# Computed electron affinity, ionisation energy and band gap for a set of films with (010) faces

Table 1 gives calculated values of electron affinity, ionisation energy and band gap for 12 films with (010) faces. The calculations used PBEsol and were run in VASP 6.6.1.

```
crystal,crystal structure,film,electron affinity (eV),ionisation energy (eV),band gap (eV)
SiO2(010),Pna2_1,14.1 Å,4.25,8.02,3.8
LiBO2(010),P2_1/c,6.6 Å,1.11,6.35,5.2
ScAl3N4(010),Cm,8.0 Å,2.49,4.97,2.5
Al2CdSnSb4(010),Cm,4.5 Å,4.07,4.98,0.9
AlGaBP3(010),Imm2,3.6 Å,4.00,5.21,1.2
AlIn4As2P3(010),Cm,6.2 Å,4.72,5.23,0.5
NiWO4(010),P2/c,16.9 Å,6.87,7.26,0.4
ZrHfS4(010),P2_1/c,6.3 Å,4.58,6.75,2.2
Ge5Te3S2(010),Cm,4.0 Å,3.64,5.00,1.4
Ta3N5(010),Cmcm,10.2 Å,4.91,6.17,1.3
Mg2ZnHg2Te5(010),Cm,9.0 Å,3.92,5.35,1.4
BaH2(010),Pnma,6.2 Å,0.95,3.56,2.6
```

In most cases, a larger electron affinity goes with a smaller band gap. One exception concerns SiO2(010) and Ge5Te3S2(010). Of the two, SiO2(010) has the larger electron affinity, at 4.25 eV compared with 3.64 eV. Its band gap of 3.8 eV is nevertheless larger than the 1.4 eV found for Ge5Te3S2(010). At 6.87 eV, the electron affinity of NiWO4(010) is the largest in the set. At 0.95 eV, that of BaH2(010) is the smallest.